Computed substitution energy and distance to the site's neighbours for point defects in crystals that contain silicon

Here are the substitution energy and distance to the site's neighbours I calculated for 10 point defects in crystals that contain silicon, using PBEsol as implemented in GPAW 26.7.0.

| crystal | crystal structure | defect | substitution energy (eV) | mean distance to neighbours (Å) |
|---|---|---|---|---|
| Ge2SiN4 | Pm | Al-doped, cell of 28 atoms | -0.9 | 1.828 |
| SiGe2 | P3m1 | Ga-doped, cell of 36 atoms | 0.1 | 2.438 |
| Co4Si3Ge | R3 | Ru-doped, cell of 32 atoms | 0.3 | 2.594 |
| Si2Ge | P3m1 | As-doped, cell of 24 atoms | 0.4 | 2.473 |
| Si3Ge5Sn2 | I-4m2 | Sb-doped, cell of 30 atoms | 0.6 | 2.670 |
| Si2Ge9Sn | P3m1 | Bi-doped, cell of 48 atoms | 0.8 | 2.702 |
| NbSi2 | I4/mmm | Ga-doped, cell of 27 atoms | 1.0 | 2.717 |
| SiSn3S8 | – | Bi-doped, sheet, cell of 24 atoms | 1.3 | 2.703 |
| SiGe | R-3m | C-doped, −1% biaxial strain in the (0001) plane, cell of 28 atoms | 1.4 | 2.017 |
| SiC | wurtzite | B-doped, cell of 36 atoms | 2.2 | 1.942 |

In this set of crystals, knowing the substitution energy tells you little about the distance to the site's neighbours.

The defect energies are for neutral defects, with atoms exchanged with the pure elements.